A table of band gap and effective electron mass for crystals of space group Fm-3m

For 9 crystals of space group Fm-3m, the band gap and effective electron mass were calculated with WC. The calculations were done in FLEUR. The table shows the results. The structures used here come from an earlier relaxation with PBE. The mean atomic mass column was not calculated. It comes from the formula of each crystal.

| crystal | band gap (eV) | electron mass (mₑ) | mean atomic mass (u) |
|---|---|---|---|
| Cs2NaYF6 | 6.81 | 0.5 | 49.2 |
| Cs2NaBiF6 | 4.96 | 2.9 | 61.2 |
| Sr2HfGeO6 | 4.05 | 0.4 | 52.2 |
| CsRbCd2F6 | 3.06 | 0.4 | 55.7 |
| BaSrTi2O6 | 1.74 | 0.6 | 41.7 |
| ZrTiGe2O6 | 1.57 | 0.3 | 38.0 |
| LiLaSn2O6 | 1.30 | 0.2 | 47.9 |
| Cs2AgAsCl6 | 1.20 | 0.3 | 66.1 |
| SrCaSn2O6 | 1.05 | 0.2 | 46.1 |

The table spans values of the band gap from 1.05 eV to 6.81 eV. The top value is found for Cs2NaYF6. The bottom value is found for SrCaSn2O6. Most crystals with a larger band gap also show a larger effective electron mass. This does not have to hold for every pair. One exception can be seen when Sr2HfGeO6 is compared with BaSrTi2O6. Sr2HfGeO6 has the larger band gap, 4.05 eV against 1.74 eV. But its effective electron mass is smaller, 0.4 mₑ against 0.6 mₑ. A mean band gap of 4.94 eV is found for the 3 crystals that contain fluorine. The remaining crystals give a mean of 1.82 eV.

Some of these crystals exist only on paper. Calculations like ours cannot show whether all of them can be made.